Computed values of maximum atomic spin moments for crystals of space group Immm

The table lists the maximum atomic spin moments of 12 crystals of space group Immm, as calculated with HSE06 in the unnamed code. Prior to these calculations, all structures were relaxed using PBEsol. The mean atomic mass given in the table is derived from the formula, not from the calculations.

```json
[
  {"crystal": "Li2MnO2", "max. spin moment of an atom (μB)": 2.590, "mean atomic mass (u)": 20.16},
  {"crystal": "Mn5CoSn6", "max. spin moment of an atom (μB)": 3.726, "mean atomic mass (u)": 87.16},
  {"crystal": "Sr3Fe2O5", "max. spin moment of an atom (μB)": 3.353, "mean atomic mass (u)": 45.45},
  {"crystal": "Li2FeO2", "max. spin moment of an atom (μB)": 1.737, "mean atomic mass (u)": 20.34},
  {"crystal": "Hf2TiSe6", "max. spin moment of an atom (μB)": 0.879, "mean atomic mass (u)": 97.63},
  {"crystal": "TiNb2VO8", "max. spin moment of an atom (μB)": 1.523, "mean atomic mass (u)": 34.38},
  {"crystal": "NaLiCr2F8", "max. spin moment of an atom (μB)": 2.392, "mean atomic mass (u)": 23.83},
  {"crystal": "K5NaMnCl8", "max. spin moment of an atom (μB)": 4.496, "mean atomic mass (u)": 37.13},
  {"crystal": "NaCr2AgF8", "max. spin moment of an atom (μB)": 2.394, "mean atomic mass (u)": 32.24},
  {"crystal": "NbVRu2O8", "max. spin moment of an atom (μB)": 0.935, "mean atomic mass (u)": 39.50},
  {"crystal": "Ti2NbVO8", "max. spin moment of an atom (μB)": 1.466, "mean atomic mass (u)": 30.63},
  {"crystal": "Zr4CrN5", "max. spin moment of an atom (μB)": 2.781, "mean atomic mass (u)": 48.69}
]
```

For these crystals, the mean atomic mass cannot be judged from the maximum atomic spin moment, as no clear trend is seen. Averaged over the 3 crystals that contain manganese, the maximum atomic spin moment is 3.604 μB. For the other crystals the average is 1.940 μB.